Table of band gap, birefringence and volume per atom for crystals that contain zinc

We calculated the band gap, birefringence and volume per atom of 6 crystals that contain zinc. The method was r2SCAN, and the program was the unnamed code. The results are in the table.

```
crystal,band gap (eV),"birefringence, extraordinary less ordinary index",volume per atom (Å³)
ZnSe (P4_2/mnm),2.01,0.0077,23.903
Zn4BeSe5 (I-4),2.35,0.0028,21.497
ZnBeS2 (R3m),3.29,0.0285,16.983
MgTiZnSnO6 (R3),3.30,-0.1872,10.860
CaZnC2O6 (R-3),4.80,-0.1996,10.702
TiZnO3 (R-3),3.49,-0.2262,10.300
```

The birefringence ranged from -0.2262 for TiZnO3 to 0.0285 for ZnBeS2. A higher birefringence generally went with a larger volume per atom. This was a tendency, not a strict rule. An exception appeared with ZnBeS2. Its birefringence of 0.0285 exceeded the 0.0077 of ZnSe. Its volume per atom of 16.983 Å³ was nonetheless smaller than that of ZnSe, which was 23.903 Å³. The mean birefringence was -0.2043 for the 3 crystals that contain oxygen. It was 0.0130 for all other crystals.